The table below lists the bulk modulus, mean nearest-neighbour distance and Debye temperature of 11 crystals that contain iron, as calculated with MEAM in LAMMPS.

```
crystal,bulk modulus (GPa),mean nearest-neighbour distance (Å),elastic Debye temperature (K)
MnFeNi2 (Pmmm),173,2.53,429
MnFeNi6 (Fm-3m),178,2.52,441
MnFe2Ni9 (P4/mmm),182,2.51,470
MnFe2Ni9 (Cmmm),183,2.50,466
MnFeNi2 (P4mm),166,2.50,399
FeCo7Ni8 (Fmmm),205,2.49,486
Fe4CoNi3 (P4mm),181,2.49,396
FeCo2Ni (Pmm2),205,2.47,457
MnFe2Co (Pmmm),186,2.45,440
MnFeCo2 (P4/mmm),194,2.45,389
MnFe2Co2 (Fmm2),188,2.44,412
```

The mean nearest-neighbour distance tends to decrease as the bulk modulus increases. Crystals whose bulk modulus is higher mostly show a smaller mean nearest-neighbour distance. This does not hold for FeCo7Ni8 and MnFe2Co. The bulk modulus is 205 GPa for FeCo7Ni8 and 186 GPa for MnFe2Co, whereas the mean nearest-neighbour distance is 2.49 Å for FeCo7Ni8 and 2.45 Å for MnFe2Co, so that the mean nearest-neighbour distance of FeCo7Ni8 is larger. Separating the 6 crystals that contain cobalt from the rest gives mean bulk moduli of 193 GPa and 176 GPa, respectively.